# Calculated values for point defects in crystals that contain cobalt: distance to the site's neighbours and change in volume per atom

Each of the 10 point defects in crystals that contain cobalt in the table has been treated with SevenNet-0 in SevenNet 0.13.0, and the distance to the site's neighbours and change in volume per atom given there are the results of these calculations.

| crystal | crystal structure | defect | mean distance to neighbours (Å) | change in volume (%) |
|---|---|---|---|---|
| Co | Fd-3m | Ag-doped, cell of 24 atoms | 2.84 | 3.8 |
| NbCo2 | cubic Laves | Ti-doped, cell of 24 atoms | 2.82 | −0.6 |
| CoGe | P2_13 | 25% Cu | 2.71 | 3.1 |
| Co2Pt | CdI2 type | 25% Cu | 2.63 | −2.5 |
| Co3Ni3Pt2 | P-4m2 | 8.33% Cu, +0.8% biaxial strain in the (001) plane | 2.59 | 0.3 |
| CoNi3Si4 | Pm | 8.33% Al, +2% biaxial strain in the (100) plane | 2.58 | 1.1 |
| CoNiRu2 | Pmmm | 12.5% Fe | 2.56 | −1.4 |
| Co3NiB2 | Cmmm | 16.7% Pt | 2.54 | 5.5 |
| AlCo | CsCl type | Mn-doped, cell of 32 atoms | 2.49 | 0.6 |
| CoCO3 | R-3c | 25% Cu | 2.12 | −0.9 |

Ordering the crystals by change in volume per atom does not bring any clear order into their values of distance to the site's neighbours.